## Computed mean nearest-neighbour distance and elastic constant C11 across elemental crystals

This table contains 7 elemental crystals and their mean nearest-neighbour distance and elastic constant C11, each calculated with BLYP in SIESTA.

| crystal | structure | mean nearest-neighbour distance (Å) | C11 (GPa) |
|---|---|---|---|
| Na | bcc | 3.622 | 11.3 |
| Mg | hcp | 3.194 | 53.6 |
| Ti | fcc | 2.930 | 128.4 |
| Cu | hcp | 2.601 | 176.8 |
| Fe | bcc | 2.491 | 207.7 |
| Ru | fcc | 2.740 | 401.9 |
| C | diamond | 1.571 | 991.0 |

As a rule, though with exceptions, the crystals with a larger mean nearest-neighbour distance have a lower elastic constant C11. Ru and Cu run against this tendency: Ru has the larger mean nearest-neighbour distance (2.740 Å against 2.601 Å), yet its elastic constant C11 is higher (401.9 GPa against 176.8 GPa). The mean nearest-neighbour distance ranges from 1.571 Å for C to 3.622 Å for Na.